**Computed elastic constant C11 and elastic constant C33 across crystals of space group P6_3/mmc**

We report here the elastic constant C11 and elastic constant C33 of 6 crystals of space group P6_3/mmc. Each value comes from a PBEsol calculation run in the unnamed code.

```
crystal   C11 (GPa)  C33 (GPa)
RbTlTe2        30.9      44.94
CaCd2          85.8     104.50
Zr2RuB        185.1     286.26
Ta2Al3Ir      335.5     359.95
Ti3SiC2       386.1     370.15
WB2           609.4     714.38
```

The order of the crystals by elastic constant C33 matches their order by elastic constant C11 exactly.